## Band gaps for a set of crystals of space group P4/mbm

With WC in FLEUR, the band gaps were calculated for 8 crystals of space group P4/mbm. The table collects the results. All structures were first relaxed with PBE, and these relaxed structures were used here. Mean atomic masses are derived from the formulas and do not come from the calculations.

```
crystal   mean atomic mass (u)  band gap (eV)
Zr2InAu2                138.24          0.000
Ta2NbB2                  95.29          0.000
Nb3B2                    60.07          0.000
Zr2InNi2                 82.93          0.000
Li2HCl                   12.58          2.634
Na2HCl                   20.61          2.644
Rb2HCl                   51.85          3.189
K2HCl                    28.66          3.269
```

As a tendency, mean atomic mass drops as band gap grows. Entries with a larger band gap generally show a lower mean atomic mass. For Rb2HCl and Li2HCl the tendency is reversed: band gap 3.189 eV against 2.634 eV, mean atomic mass 51.85 u against 12.58 u, so Rb2HCl has the larger band gap but the higher mean atomic mass. Averaged over the 4 crystals that contain chlorine, the band gap is 2.934 eV, against 0.000 eV for the rest.